**Overview of the mean nearest-neighbour distance, density and band gap of crystals that contain cadmium**

The following table contains calculated mean nearest-neighbour distance, density and band gap for 9 crystals that contain cadmium. The calculations were done with RPBE in SIESTA.

| crystal | mean nearest-neighbour distance (Å) | density (g/cm³) | band gap (eV) |
|---|---|---|---|
| Ti2MnCdO6 (R3) | 1.957 | 4.992 | 1.7 |
| CdZnS2 (P-4m2) | 2.468 | 4.151 | 1.5 |
| MgCdSeS (P3m1) | 2.600 | 3.693 | 1.5 |
| CdAs2O6 (P-31m) | 1.956 | 5.428 | 1.4 |
| Cs2CdHgCl6 (Fm-3m) | 2.921 | 4.153 | 0.9 |
| CdPbTeS (R3m) | 2.980 | 6.862 | 0.4 |
| Al11Cd (Amm2) | 2.830 | 3.283 | 0.0 |
| Mg2CdPb (Pmm2) | 3.186 | 6.031 | 0.0 |
| La2CdSn (Amm2) | 3.223 | 6.285 | 0.0 |

In general, the band gap is smaller where the mean nearest-neighbour distance is larger, though not in every case. The tendency does not hold for CdPbTeS and Al11Cd. The mean nearest-neighbour distance of CdPbTeS is larger (2.980 Å, against 2.830 Å for Al11Cd). Its band gap is larger (0.4 eV, against 0.0 eV). In this set, the mean nearest-neighbour distance is largest for La2CdSn and smallest for CdAs2O6. As is usual for RPBE, the calculated band gaps are likely smaller than measured values.